## Calculated formation energy and mean nearest-neighbour distance of crystals of space group Cm

We ran PBE calculations in GPAW for 8 crystals of space group Cm. The table shows the resulting formation energy and mean nearest-neighbour distance. Unlike the other columns, the mean atomic mass follows directly from the formula.

```
crystal,formation energy (eV/atom),mean nearest-neighbour distance (Å),mean atomic mass (u)
Bi3As,0.017,2.9063,175.47
Zn3CdHg2Se6,-0.513,2.5366,98.63
GeSnTeS,-0.235,2.6763,87.75
Zr2Zn5Pd5,-0.410,2.6147,86.79
BaPbBiSbS6,-0.576,2.6590,86.76
Ti3Ge3SnC,-0.106,2.2784,61.53
Al2AsP,-0.553,2.4109,39.96
Ti3VO8,-2.841,1.8461,26.88
```

In most cases, the crystal with the higher mean atomic mass also has the larger mean nearest-neighbour distance. Zn3CdHg2Se6 is an exception. Its mean atomic mass is higher than that of BaPbBiSbS6 (98.63 u against 86.76 u), but its mean nearest-neighbour distance is smaller (2.5366 Å against 2.6590 Å). Of all crystals here, Bi3As has the largest mean nearest-neighbour distance (2.9063 Å) and Ti3VO8 the smallest mean nearest-neighbour distance (1.8461 Å).